### Table of band gaps for crystals of space group I-4m2 that contain sulfur

The table lists the band gaps of 6 crystals of space group I-4m2 that contain sulfur, calculated with WC in GPAW 26.7.0. Crystal structures were taken from earlier PBEsol relaxations. The listed mean atomic mass derives from composition alone, not from the calculations.

| crystal | mean atomic mass (u) | band gap (eV) |
|---|---|---|
| MgZn2Se2S | 58 | 1.8 |
| MgCd2S3 | 58 | 1.6 |
| Zn2CdSe2S | 72 | 1.0 |
| Zn2HgSe2S | 87 | 0.4 |
| SnBiSbS4 | 83 | 0.0 |
| GeBiSbS4 | 76 | 0.0 |

Crystals with a higher mean atomic mass tend to have a smaller band gap. The trend does not hold for Zn2HgSe2S and GeBiSbS4, among others: Zn2HgSe2S has the higher mean atomic mass of the two (87 u against 76 u) but a larger band gap (0.4 eV against 0.0 eV).